## Crystals of space group P-62m: formation energy and volume per atom

The table lists the formation energy and volume per atom of 8 crystals of space group P-62m, all calculated with r2SCAN+rVV10 in the unnamed code.

```
crystal,formation energy (eV/atom),volume per atom (Å³)
NiRu2,0.1372,12.5
Ti5V,0.0781,16.5
Ti5Ta,0.0615,17.3
Ti5Nb,0.0605,17.4
Cu2Si,0.0155,11.9
TiCoSi,-0.7580,12.6
Ca3Ag3SbAs2,-0.8765,22.1
ZrPdSi,-1.0128,16.3
```

The volume per atom ranged from 11.9 Å³ for Cu2Si to 22.1 Å³ for Ca3Ag3SbAs2. Within this table, no clear connection was found between the volume per atom of a crystal and its formation energy.

The volume per atom showed no steady trend down the group in the series Ti5V 16.5 Å³, Ti5Nb 17.4 Å³, Ti5Ta 17.3 Å³. Splitting the table into the 3 crystals that contain silicon and the rest gave mean volumes per atom of 13.6 Å³ and 17.2 Å³.